Crystals of two elements compared by mean nearest-neighbour distance and formation energy

Listed below are 14 crystals of two elements together with their mean nearest-neighbour distance and formation energy, as calculated in MACE at the MACE-MPA-0 level.

```
crystal,structure,mean nearest-neighbour distance (Å),formation energy (eV/atom)
SiC3,R3m,1.65,0.4391
Nb2O5,I4/mmm,1.93,-2.5997
TeO3,R-3c,1.95,-1.0091
TcO2,P2_1/c,1.96,-1.5727
Y2O3,Pnma,2.29,-3.5882
Ni7Pt,Fm-3m,2.54,-0.0244
Co3Ir,Cmmm,2.57,0.0462
MnIr,CsCl type,2.63,-0.2066
IrW,CsCl type,2.72,0.3824
TiAl,Amm2,2.75,-0.2823
AgTe,zinc blende,2.76,0.0374
Al3Cu,I4/mmm,2.76,-0.0233
Pd3Rh,Cu3Au type,2.77,0.0722
PaPt3,P6_3/mmc,2.87,-1.0453
```

- For the formation energy, the extremes are SiC3 (0.4391 eV/atom) and Y2O3 (-3.5882 eV/atom), the former being the highest and the latter the lowest.
- In this table there is no clear relation between the mean nearest-neighbour distance and the formation energy.
- If we separate out the 4 crystals that contain oxygen, their mean formation energy comes to -2.1924 eV/atom, compared with -0.0605 eV/atom for the rest.